This entry covers 10 crystals with the rock-salt structure. Their lattice parameter a and longitudinal speed of sound come from MS2 calculations run in VASP.

| crystal | a (Å) | longitudinal speed of sound (km/s) |
|---|---|---|
| TiN | 4.23 | 10.349 |
| ScN | 4.50 | 10.245 |
| TaC | 4.45 | 6.678 |
| HfN | 4.50 | 6.056 |
| InN | 4.64 | 5.917 |
| GaN | 4.21 | 7.809 |
| SnSb | 6.07 | 3.786 |
| HfC | 4.61 | 6.368 |
| PbS | 5.93 | 3.723 |
| PbSe | 6.14 | 3.380 |

The highest longitudinal speed of sound belongs to TiN, and the lowest to PbSe. Crystals with a larger lattice parameter a mostly have a lower longitudinal speed of sound. ScN and TaC go against this: ScN has a lattice parameter a of 4.50 Å and TaC one of 4.45 Å, but the longitudinal speed of sound is 10.245 km/s for ScN and 6.678 km/s for TaC, so that of ScN is higher. For the 5 crystals that contain nitrogen, the mean longitudinal speed of sound is 8.075 km/s, while the other crystals average 4.787 km/s. With a lattice parameter a of 4.50 Å, ScN is very close to TaC at 4.45 Å. In longitudinal speed of sound, however, the two are well apart, at 10.245 km/s and 6.678 km/s.